### A comparison of net spin moments per atom across crystals of space group P4/mmm

This table collects calculated net spin moments per atom for 6 crystals of space group P4/mmm. The calculations were carried out in PySCF with PW91. Before these calculations, the structures were relaxed using a different method, PBE. The mean atomic mass in the table is not a calculated result, as it follows directly from the chemical formula.

```
crystal    net moment per atom (μB)  mean atomic mass (u)
Sr2MnPtO6                     0.316                    52
Sr2FePtO6                     0.471                    52
FeNi                          1.665                    57
CoPd                          1.137                    83
Fe2NiPt                       1.673                    91
FePt                          1.685                   125
```

Broadly speaking, the mean atomic mass and the net spin moment per atom rise together, though there are some exceptions. CoPd goes against this. Its mean atomic mass is higher than that of FeNi (83 u against 57 u), yet its net spin moment per atom is smaller (1.137 μB against 1.665 μB). Of the crystals in the table, FePt has the largest net spin moment per atom (1.685 μB) and Sr2MnPtO6 has the smallest net spin moment per atom (0.316 μB).